**Calculated density and Fermi velocity of crystals that contain scandium**

For 6 crystals that contain scandium, the density and Fermi velocity were calculated with PBEsol, using VASP, and are collected in the table.

| crystal | structure | density (g/cm³) | mean Fermi velocity (×10⁵ m/s) |
|---|---|---|---|
| ScTlTe2 | P4/mmm | 7.949 | 3.76 |
| LuScTe2 | R-3m | 7.734 | 5.57 |
| ScZrMnCo | P4mm | 6.792 | 2.67 |
| ScVMnCo | P4mm | 6.714 | 2.35 |
| ScVCu2 | P4/mmm | 6.350 | 2.49 |
| ScTiN2 | R-3m | 4.959 | 5.94 |

In these data, the density gives no clear indication of the Fermi velocity.